We consider 11 films that contain magnesium. Their mean nearest-neighbour distance and surface energy were calculated at the rigid-ion Morse level with LAMMPS 22 Jul 2025 and are listed in the table.

| crystal | crystal structure | film | mean nearest-neighbour distance (Å) | surface energy (J/m²) |
|---|---|---|---|---|
| Mg5ZnO6(100) | C2/m | 6.3 Å | 2.1073 | 1.1 |
| MgZnO2(110) | P4/mmm | 8.4 Å | 2.0918 | 1.1 |
| MgO(110) | rock salt | 7.4 Å | 2.0598 | 2.0 |
| Mg2ZnO3(001) | C2/m | 17.0 Å | 2.0594 | 1.6 |
| Mg2Sn3O8(100) | C2/m | 9.9 Å | 1.9965 | 0.6 |
| Mg4NiO5(100) | C2/m | 8.6 Å | 1.9893 | 2.9 |
| MgZn3O4(100) | Imm2 | 3.5 Å | 1.9694 | 1.1 |
| Mg3ZnO4(11-20) | P3m1 | 4.8 Å | 1.9373 | 1.2 |
| MgTi2O5(001) | Cmcm | 14.8 Å | 1.8560 | 1.4 |
| MgTiO3(100) | C2/m | 6.3 Å | 1.8430 | 0.7 |
| MgSiO3(001) | Pnma | 9.7 Å | 1.7963 | 1.9 |

The mean nearest-neighbour distance ranges from 1.7963 Å for MgSiO3(001) to 2.1073 Å for Mg5ZnO6(100). For these crystals, knowing the surface energy says little about the mean nearest-neighbour distance.